Shear modulus, bulk modulus and minimum optical phonon frequency for a set of crystals of space group Pmm2

Listed are 10 crystals of space group Pmm2 together with their shear modulus, bulk modulus and minimum optical phonon frequency. The numbers come from calculations with PET-OMat-S, run in UPET 0.3.1.

| crystal | shear modulus (GPa) | bulk modulus (GPa) | min. optical phonon at Γ (cm⁻¹) |
|---|---|---|---|
| CuAuSb | 15 | 91.25 | 17.3 |
| Hf2Ti3W3Si8 | 50 | 154.68 | 47.9 |
| Cu4AuPd3 | 46 | 150.85 | 61.0 |
| Sr2Al2GaGe | 36 | 44.17 | 72.4 |
| Ru12WMo3 | 109 | 251.27 | 84.2 |
| Ni3Cu2AgSn2 | 36 | 125.34 | 85.8 |
| MnFe2Ni8Pt | 93 | 168.66 | 94.0 |
| PtIrWMo | 154 | 286.77 | 98.4 |
| AlBSbP | 22 | 79.38 | 123.5 |
| Ta3NbN4 | 219 | 336.97 | 141.9 |

Looking down the table, you will see that a higher bulk modulus mostly comes with a higher shear modulus, although not in every case. Sr2Al2GaGe runs against this trend. Its shear modulus is higher than that of CuAuSb (36 GPa against 15 GPa), yet its bulk modulus is lower (44.17 GPa against 91.25 GPa). A mean shear modulus of 32 GPa is found for the 3 crystals that contain copper, against 98 GPa for the remaining ones.